SevenNet-0 calculations with SevenNet 0.13.0 were performed for 9 crystals of space group Pm, and the resulting bulk modulus, Young's modulus and formation energy are given in the table.

```
crystal      bulk modulus (GPa)  Young's modulus (GPa)  formation energy (eV/atom)
HfSi2GeO8                   247                  331.5                       -2.53
Mn3Co4WP4                   151                  124.3                       -0.65
Ni8SiGe7                    136                   87.3                       -0.33
La3In4BiO12                 134                  125.2                       -2.26
HfTiSiGe                    133                  141.4                       -0.72
Pd3IrSi3Ge                  115                   67.4                       -0.55
MgZnCd2O4                   103                   77.8                       -1.53
Al3GaSb2As2                  53                   56.1                       -0.30
MnPb3Te2Se2                  34                   38.9                       -0.39
```

In most cases, the formation energy is lower where the Young's modulus is higher. This tendency is not followed by Mn3Co4WP4 and MgZnCd2O4. Although the Young's modulus of Mn3Co4WP4 is higher (124.3 GPa against 77.8 GPa), its formation energy of -0.65 eV/atom is higher than the -1.53 eV/atom of MgZnCd2O4. The formation energies range from -2.53 eV/atom for HfSi2GeO8 to -0.30 eV/atom for Al3GaSb2As2. Similar Young's moduli are obtained for Mn3Co4WP4 and La3In4BiO12 (124.3 GPa against 125.2 GPa), whereas their formation energies are clearly distinct (-0.65 eV/atom against -2.26 eV/atom). The 3 crystals that contain oxygen show a mean formation energy of -2.11 eV/atom, compared with -0.49 eV/atom for the remaining ones.